For 6 crystals that contain tin, mean nearest-neighbour distance, shear modulus and bulk modulus were computed at the PBE+D3(BJ) level using the unnamed plane-wave code and are summarized in the table.

\begin{tabular}{lrrrr}
\hline
crystal & structure & mean nearest-neighbour distance (Å) & shear modulus (GPa) & bulk modulus (GPa) \\
\hline
ZrSnSe2S2 & P3m1 & 2.6181 & 22 & 35.5 \\
HfSn3Se2S6 & C2/m & 2.5892 & 21 & 34.5 \\
SnSeS & C2/m & 2.6358 & 21 & 34.0 \\
SnPb3O4 & I4mm & 2.2630 & 15 & 32.9 \\
Ge3SnS8 & I-42m & 2.2660 & 16 & 30.6 \\
GeSnS4 & I4\_1/a & 2.2778 & 15 & 29.4 \\
\hline
\end{tabular}

The mean nearest-neighbour distance ranges from 2.2630 Å for SnPb3O4 to 2.6358 Å for SnSeS. A higher shear modulus is mostly accompanied by a larger mean nearest-neighbour distance. Compared with SnSeS, ZrSnSe2S2 has a higher shear modulus (22 GPa against 21 GPa), while its mean nearest-neighbour distance is smaller (2.6181 Å against 2.6358 Å).